### Computed density, volume per atom and formation energy for a set of crystals that contain bismuth

We compute the density, volume per atom and formation energy of 12 crystals that contain bismuth with SCAN, using VASP, and collect the results in the table below.

| crystal | structure | density (g/cm³) | volume per atom (Å³) | formation energy (eV/atom) |
|---|---|---|---|---|
| TiPbBi2O6 | Pmm2 | 7.6 | 16.80 | -1.7503 |
| InBi | CsCl type | 9.4 | 28.74 | 0.1107 |
| YRuBi | half-Heusler | 9.2 | 23.98 | -0.3361 |
| Si3Bi4 | P-43m | 7.1 | 30.70 | 0.3779 |
| In2Bi | antifluorite | 7.1 | 34.03 | 0.0640 |
| InBi | NiAs type | 8.8 | 30.57 | 0.0333 |
| HgBi3 | Cu3Au type | 11.6 | 29.50 | 0.2270 |
| CsMo2BiO8 | P-3m1 | 4.2 | 21.76 | -2.0444 |
| YPdBi | half-Heusler | 9.1 | 24.62 | -1.1311 |
| InBi | zinc blende | 7.1 | 38.11 | -0.0861 |
| SnPbBi2O6 | Pmm2 | 8.3 | 16.71 | -1.2294 |
| InTlBi2 | P4/mmm | 10.1 | 30.42 | 0.0651 |

The formation energy and the volume per atom follow a common trend: where the formation energy is higher, the volume per atom is usually larger too. Compared with InBi (zinc blende), HgBi3 has a higher formation energy (0.2270 eV/atom against -0.0861 eV/atom), yet a smaller volume per atom (29.50 Å³ against 38.11 Å³), contrary to the trend. We split the table into the 3 crystals that contain oxygen and the others. Their mean volume per atom is 18.42 Å³ and 30.07 Å³, respectively. The volume per atom ranges from 16.71 Å³ for SnPbBi2O6 to 38.11 Å³ for InBi (zinc blende).